## Screening results: formation energy and Young's modulus for crystals of space group Cmcm that contain oxygen

This table brings together the formation energy and Young's modulus of 11 crystals of space group Cmcm that contain oxygen. The numbers come from calculations with MACE-MPA-0 in MACE.

```
crystal,formation energy (eV/atom),Young's modulus (GPa)
Y2ZrO5,-3.6505,121.69
BaCaZr2O6,-3.3537,199.24
SrTi2PbO6,-2.8706,222.25
CeGdCuO4,-2.8446,152.83
SrPbO3,-1.8715,131.49
CaSeO4,-1.8183,68.74
Na2SnO3,-1.7429,62.58
MgSeO4,-1.5848,100.99
SnSbClO2,-1.3885,48.68
SrCuSeO,-1.3344,68.01
CdAgAsO4,-1.1394,68.63
```

Among these crystals, CdAgAsO4 has the highest formation energy, at -1.1394 eV/atom, while Y2ZrO5 has the lowest formation energy, at -3.6505 eV/atom. The Young's modulus and the formation energy pull in opposite directions. A higher Young's modulus usually means a lower formation energy. An exception to this trend shows up with SrTi2PbO6 and Y2ZrO5. Although SrTi2PbO6 has the higher Young's modulus of the two (222.25 GPa against 121.69 GPa), its formation energy is higher, at -2.8706 eV/atom against -3.6505 eV/atom. Averaged over the 3 crystals that contain selenium, the formation energy is -1.5792 eV/atom. For the others it is -2.3577 eV/atom.

The calculations cover every crystal listed, but they don't show whether each one can be made, and some exist only on paper so far.